## Density and density of states near the Fermi level of crystals that contain lithium

Calculations with PBEsol in GPAW 26.7.0 give the density and density of states near the Fermi level of the 14 crystals that contain lithium shown in the table.

```
crystal        structure  density (g/cm³)  DOS within 0.2 eV of the Fermi level (states/eV per atom)
Li2InPb          Heusler              6.9                                                      0.331
Ca2LiGa          Heusler              2.6                                                      0.570
LiLu2Pt          Heusler             11.7                                                      0.709
Li2MgCd            F-43m              3.3                                                      0.371
Li2Mg        cubic Laves              1.1                                                      0.522
Li2Sn       antifluorite              3.2                                                      0.646
LiPd3         Cu3Au type              9.7                                                      0.911
LiCu4As2P         P4/mmm              4.8                                                      0.520
Li3Pt              Fm-3m              6.5                                                      0.312
Li2Ga2HgAs          P3m1              6.3                                                      0.192
CaLiSn             P-6m2              3.8                                                      0.401
Li5Sn2              R-3m              3.6                                                      0.167
LiAuIr              Imma             12.6                                                      0.403
LiIn2Ag            F-43m              7.3                                                      0.273
```

Of all entries, LiPd3 has the highest density of states near the Fermi level (0.911 states/eV per atom) and Li5Sn2 the lowest (0.167 states/eV per atom). Plotting the density of states near the Fermi level against the density for these entries gives no recognizable trend.